Layer spacing and mean nearest-neighbour distance of sheets that contain scandium

We look at 6 sheets that contain scandium. The table gives their layer spacing and mean nearest-neighbour distance. The values were calculated in UPET with PET-OMAD-S+D3(BJ).

| crystal | form | layer spacing (Å) | mean nearest-neighbour distance (Å) |
|---|---|---|---|
| ScSbTe2Se | parallel, Se over Te | 10.39 | 2.81 |
| ScBiTeSe2 | turned 180°, Te over Bi | 9.60 | 2.80 |
| ScSbTeSe2 | 2 layers | 9.46 | 2.76 |
| YScCl6 | 2 layers | 5.76 | 2.49 |
| ScNbP2Br2 | 3 layers | 5.65 | 2.49 |
| ScGaS3 | 3 layers | 8.66 | 2.32 |

ScSbTe2Se has the largest mean nearest-neighbour distance in the table, 2.81 Å. The smallest mean nearest-neighbour distance belongs to ScGaS3, with 2.32 Å. There is a trend. A larger mean nearest-neighbour distance tends to go with a larger layer spacing. The trend has exceptions. One is ScNbP2Br2. Its mean nearest-neighbour distance is 2.49 Å, above the 2.32 Å of ScGaS3. But its layer spacing, 5.65 Å, is smaller than the 8.66 Å of ScGaS3.